### Oxygen vacancies in crystals that contain oxygen: maximum shift of a host atom, defect formation energy and outward shift of the neighbours

SevenNet 0.13.0 calculations with SevenNet-0+D3(BJ) supplied the maximum shift of a host atom, defect formation energy and outward shift of the neighbours of the 9 oxygen vacancies in crystals that contain oxygen tabulated below.

```
crystal    crystal structure                                                                                        defect  max. shift of a host atom (Å)  defect formation energy (eV)  mean outward shift of neighbours (Å)
Al2CdSnO6              P-3m1                                                    O vacancy (next to 1 Al), cell of 29 atoms                            0.7                           2.5                                  0.62
ZnCdO2                   R3m                                           O vacancy (next to 1 Cd and 3 Zn), cell of 27 atoms                            0.5                           3.5                                  0.05
AlInO3                   R32                                                    O vacancy (next to 2 Al), cell of 39 atoms                            0.3                           5.1                                  0.33
TiSiO4                  Cmmm                                           O vacancy (next to 1 Si and 2 Ti), cell of 23 atoms                            0.3                           4.7                                  0.19
HfTiO4                    Cm                                                    O vacancy (next to 3 Ti), cell of 35 atoms                            0.2                           4.8                                  0.21
SnSiO4                  Cmmm  O vacancy (next to 1 Si and 2 Sn), +1.5% biaxial strain in the (001) plane, cell of 23 atoms                            0.2                           4.4                                 −0.11
ZrTiPb2O6               Amm2                                                    O vacancy (next to 2 Zr), cell of 29 atoms                            0.1                           5.2                                 −0.04
Mg3AlGaO6                R3m                                                     O vacancy (site 3 of 6), cell of 43 atoms                            0.1                           6.1                                 −0.09
Cd2SnO4                 Pbam                                                     O vacancy (1-fold site), cell of 27 atoms                            0.1                           3.7                                 −0.03
```

In most cases, a crystal whose maximum shift of a host atom is larger also has a larger outward shift of the neighbours. The O vacancy in SnSiO4 runs against this tendency: its maximum shift of a host atom of 0.2 Å is larger than that of the O vacancy in Cd2SnO4 (0.1 Å), yet its outward shift of the neighbours, −0.11 Å, is smaller than the −0.03 Å of the O vacancy in Cd2SnO4. Of the crystals listed, the O vacancy in Al2CdSnO6 has the largest outward shift of the neighbours, 0.62 Å, and the O vacancy in SnSiO4 the smallest, −0.11 Å. Among the 3 crystals that contain aluminium, the outward shift of the neighbours averages 0.29 Å. The remaining crystals average 0.04 Å. Defect energies are given for neutral defects, with atoms exchanged with the pure elements.